### A computational survey of maximum zone-centre phonon frequency without LO shift and Debye temperature in crystals that contain sodium

The table lists the maximum zone-centre phonon frequency without LO shift and Debye temperature of 12 crystals that contain sodium, calculated at the PBE level with VASP 6.6.1.

```
crystal                    max. phonon at Γ, no LO shift (cm⁻¹)  elastic Debye temperature (K)
NaCuHg (P-6m2)                                            149.8                          153.2
Na3Ag2Cl5 (C2/m)                                          195.8                          204.8
NaLaAsI (P4/mmm)                                          175.4                          225.0
Na6BrCl5 (Cmmm)                                           190.8                          282.1
BaNa2S2 (P-3m1)                                           216.9                          286.9
Na2Sn2O3 (R-3m)                                           694.6                          287.1
K3NaH4 (Pmmm)                                             801.0                          332.6
NaLiNb2O6 (R3)                                            873.2                          416.6
NaMnO2 (C2/m)                                             588.0                          544.7
Na2TaNbO6 (P4/m)                                          867.4                          620.7
NaLiSiH6 (F-43m)                                         1898.3                          637.3
NaSbO3 (cubic perovskite)                                 714.1                          639.4
```

A higher maximum zone-centre phonon frequency without LO shift is, for the most part, accompanied by a higher Debye temperature. One departure from the trend concerns NaLiNb2O6 and NaSbO3: the maximum zone-centre phonon frequency without LO shift of NaLiNb2O6 is higher (873.2 cm⁻¹ versus 714.1 cm⁻¹), yet its Debye temperature (416.6 K) is lower than that of NaSbO3 (639.4 K).

Of all entries, NaLiSiH6 shows the highest maximum zone-centre phonon frequency without LO shift, 1898.3 cm⁻¹, whereas the maximum zone-centre phonon frequency without LO shift of NaCuHg, 149.8 cm⁻¹, is the lowest. With maximum zone-centre phonon frequency without LO shift values of 873.2 cm⁻¹ and 867.4 cm⁻¹, NaLiNb2O6 and Na2TaNbO6 are nearly matched, yet their Debye temperature is 416.6 K and 620.7 K, respectively.

Calculations of this sort leave open whether all the crystals can be produced, as some of them have not been realised beyond theory.